Here we list 7 crystals that contain zinc together with their band gaps. The values are results of vdW-DF-cx calculations that we run in VASP. We relax the crystal structures with r2SCAN before these calculations. Unlike the other values, the mean atomic mass follows directly from the formula.

| crystal | band gap (eV) | mean atomic mass (u) |
|---|---|---|
| ZnSnPb2Te4 (P2/m) | 0.0 | 138.6 |
| ZnHgTeSe (P3m1) | 0.0 | 118.1 |
| ZnRu2Ge (P4/mmm) | 0.0 | 85.0 |
| Zn2TeSe (I-42d) | 1.1 | 84.3 |
| Zn2GaIn3O8 (R-3m) | 1.5 | 48.1 |
| MgZnS2 (I-42d) | 2.7 | 38.5 |
| ZnF2 (P4_2/mnm) | 3.5 | 34.5 |

The 3 crystals that contain tellurium have a mean band gap of 0.4 eV, the others one of 1.9 eV. The table shows a tendency for mean atomic mass to fall where band gap rises.